Listed below are 12 crystals of three elements together with their band gaps. The values come from WC calculations performed in ABINIT 10.8.3. The geometries were taken from an earlier relaxation performed with PBE+D3(BJ). The mean atomic mass given in the table is derived from the composition alone.

```
crystal,structure,mean atomic mass (u),band gap (eV)
NbSbBr,P3m1,98.19,0.000
SiGeN2,P3m1,32.18,1.404
BiBrO,P4/nmm,101.63,2.060
WSeS,P-6m2,98.29,0.826
MoSeS,P-6m2,68.99,0.656
BaSiN2,P3m1,48.36,0.000
ReMoS4,Cm,68.40,0.000
TaSeS,P-6m2,97.33,0.000
PtSeS,P-6m2,102.04,0.000
SiPbN2,P3m1,65.82,0.755
BiIO,P4/nmm,117.29,1.500
WMoS4,P-6m2,68.01,0.753
```

Comparing the band gap with the mean atomic mass across the table reveals no consistent pattern. Band gaps calculated with WC are usually smaller than measured ones.